The mean nearest-neighbour distance and density of 10 crystals of space group I4/mcm are listed below. They were computed with CP2K, using rev-vdW-DF2. The mean atomic mass in the table was not calculated. It is taken from the formula.

| crystal | mean atomic mass (u) | mean nearest-neighbour distance (Å) | density (g/cm³) |
|---|---|---|---|
| SiO2 | 20 | 1.67 | 2.611 |
| SrTiO3 | 37 | 2.11 | 5.035 |
| TiV4Si3 | 42 | 2.46 | 5.232 |
| NbV4Si3 | 48 | 2.46 | 5.774 |
| HfV4Si3 | 58 | 2.47 | 6.895 |
| WP2 | 82 | 2.36 | 9.238 |
| InSe | 97 | 2.86 | 5.701 |
| AlTlSe2 | 97 | 2.64 | 6.066 |
| In2Ag | 113 | 2.80 | 7.418 |
| WBi2 | 201 | 3.00 | 13.312 |

The mean nearest-neighbour distance of WBi2 is 3.00 Å, the largest in the table. The mean nearest-neighbour distance of SiO2 is 1.67 Å, the smallest. Crystals with a higher mean atomic mass mostly have a larger mean nearest-neighbour distance as well. There are exceptions. WP2 and TiV4Si3 go against this tendency. The mean atomic mass of WP2 is higher, 82 u against 42 u. Yet its mean nearest-neighbour distance is smaller, 2.36 Å against 2.46 Å.